The table lists 11 crystals that contain cadmium with their band gaps, calculated with HSE06 in VASP. The calculations used structures previously relaxed with r2SCAN. The column of mean atomic mass was obtained from the formula alone.

```
crystal      structure  band gap (eV)  mean atomic mass (u)
Zn2CdC3N6         C2/m          3.492                    30
Mg2ZnCdO4         R-3m          3.415                    36
Mg2ZnCdS4         C2/m          2.316                    44
Mg3Cd5Si4        P-43m          0.000                    62
Al2CdSe4           I-4          3.108                    69
ZnCdHgS3          P3m1          1.524                    79
Cd3SeS2             Cm          1.853                    80
TiCdCu2Te4       I-42m          1.138                   100
Cd4Hg2TeSe5       P3m1          0.214                   114
Cd5Te4Se         I-4m2          1.389                   115
HgCdTe2           P3m1          0.516                   142
```

As a rule, the mean atomic mass falls as the band gap rises in this table. Cd5Te4Se and Mg3Cd5Si4 run against this. Cd5Te4Se has the larger band gap (1.389 eV against 0.000 eV), but its mean atomic mass, 115 u, is higher than the 62 u of Mg3Cd5Si4. Split by whether they contain zinc, the crystals give mean band gaps of 2.687 eV (4 crystals) and 1.174 eV (the rest). Zn2CdC3N6 has the largest band gap (3.492 eV) and Mg3Cd5Si4 the smallest band gap (0.000 eV).